The table below lists the maximum zone-centre phonon frequency without LO shift, minimum optical phonon frequency and volume per atom of 11 crystals that contain antimony, all calculated with PET-OMat-S in UPET.

| crystal | max. phonon at Γ, no LO shift (cm⁻¹) | min. optical phonon at Γ (cm⁻¹) | volume per atom (Å³) |
|---|---|---|---|
| LaCeSb2Te2 (P4mm) | 131.7 | 53 | 30.59 |
| Ag2AuSb (P3m1) | 145.1 | 28 | 20.34 |
| Ga8AuSb (C222) | 173.2 | 26 | 20.78 |
| GaIn5Sb6 (P3m1) | 187.2 | 22 | 35.51 |
| In4Sb2AsP (Pm) | 279.6 | 39 | 32.26 |
| NbSbTe5 (Pm) | 279.9 | -82 | 51.77 |
| AlIn6Sb3As4 (R3m) | 302.2 | 21 | 31.66 |
| Ga5Sb4P (R3m) | 325.4 | 34 | 28.14 |
| Al2Ga2SbAs3 (Cm) | 334.9 | 54 | 25.13 |
| LaTi2SbO6 (R3) | 560.0 | 76 | 12.88 |
| B3BiSbAs (P3m1) | 658.6 | 69 | 17.80 |

The volume per atom ranges from 12.88 Å³ for LaTi2SbO6 up to 51.77 Å³ for NbSbTe5. As a rule, crystals with a higher minimum optical phonon frequency have a smaller volume per atom, though there are exceptions. Compare LaCeSb2Te2 with Ag2AuSb. Although LaCeSb2Te2 has the higher minimum optical phonon frequency of the two (53 cm⁻¹ and 28 cm⁻¹), its volume per atom of 30.59 Å³ is larger than the 20.34 Å³ of Ag2AuSb.

The phonon frequencies are given in the table, and negative entries deserve a closer look. Each one stands for an imaginary frequency, and the presence of such a frequency means the structure is not stable in this form.